We calculated the outward shift of the neighbours, gap between filled and empty levels and maximum shift of a host atom of 12 tellurium vacancies using PBE+D3(BJ) as implemented in VASP, and the results are collected in the following table.

```
crystal,crystal structure,defect,mean outward shift of neighbours (Å),gap between filled and empty levels (eV),max. shift of a host atom (Å)
MoTeS,P-3m1,"Te vacancy (site 1 of 2), cell of 35 atoms",-0.08,0.00,0.10
WMo3Te2Se3S3,Pm,"Te vacancy (next to 1 Mo and 2 W), cell of 23 atoms",-0.09,0.46,0.12
W2TeSe3,P3m1,"Te vacancy, cell of 23 atoms",-0.12,0.49,0.15
Bi3SbTe5S,Pm,"Te vacancy (site 5 of 5), cell of 29 atoms",-0.15,0.25,0.36
BiSb3Te5Se,R3m,"Te vacancy (site 1 of 5), cell of 29 atoms",-0.15,0.20,0.16
ScSb3Te4Se2,Pm,"Te vacancy (site 2 of 4), cell of 29 atoms",-0.15,0.46,0.38
BiSb3Te5S,Cm,"Te vacancy (site 2 of 5), cell of 29 atoms",-0.16,0.15,0.20
BiSb3Te4S2,R3m,"Te vacancy (site 4 of 4), cell of 29 atoms",-0.18,0.16,0.41
ScSb3Te6,R3m,"Te vacancy (site 4 of 6), cell of 29 atoms",-0.21,0.28,0.22
BiTe,P-3m1,"Te vacancy (site 2 of 3), cell of 35 atoms",-0.26,0.13,0.27
In4Te2SeS,P3m1,"Te vacancy (site 2 of 2), cell of 31 atoms",-0.34,0.22,0.35
Al2TeSe,R3m,"Te vacancy, cell of 27 atoms",-0.44,0.77,0.52
```

The outward shift of the neighbours tends to decrease as the maximum shift of a host atom increases, so that crystals whose maximum shift of a host atom is larger mostly show a smaller outward shift of the neighbours. For the Te vacancy in ScSb3Te4Se2 and the Te vacancy in ScSb3Te6 the tendency does not hold. With 0.38 Å, the maximum shift of a host atom of the Te vacancy in ScSb3Te4Se2 is larger than the 0.22 Å of the Te vacancy in ScSb3Te6, yet its outward shift of the neighbours, -0.15 Å, is larger than -0.21 Å. Of all entries, the Te vacancy in MoTeS shows the largest outward shift of the neighbours, -0.08 Å, and the Te vacancy in Al2TeSe the smallest, -0.44 Å.